This section reports the minimum direct gap, electron affinity and ionisation energy of 8 films that contain oxygen. The values were computed at the LDA level using Quantum ESPRESSO 7.5. The structures were not relaxed at the level used here. They were relaxed beforehand with HSE06.

```
crystal	crystal structure	film	minimum direct gap (eV)	electron affinity (eV)	ionisation energy (eV)
In2O3(11-20)	R-3c	11.0 Å	0.639	6.28	6.923
La2O3(10-11)	P-3m1	8.9 Å	1.457	1.28	2.721
Ca2SnO4(100)	Pbam	14.3 Å	1.808	4.14	5.906
Sr2TiO4(100)	I4/mmm	9.7 Å	2.150	2.51	4.302
MgTiO3(11-20)	R3c	7.6 Å	3.120	4.22	7.280
ScZrTaO6(100)	P4_2nm	9.6 Å	3.497	4.45	7.948
HfO2(101)	P4_2/nmc	14.6 Å	4.299	2.95	7.096
YTaO4(110)	C2/c	4.7 Å	4.398	2.27	6.671
```

A higher ionisation energy usually goes together with a larger electron affinity in this table. The tendency does not hold for MgTiO3(11-20) and In2O3(11-20). Of the two, MgTiO3(11-20) has the higher ionisation energy, at 7.280 eV compared with 6.923 eV. Its electron affinity, however, is smaller: 4.22 eV compared with 6.28 eV.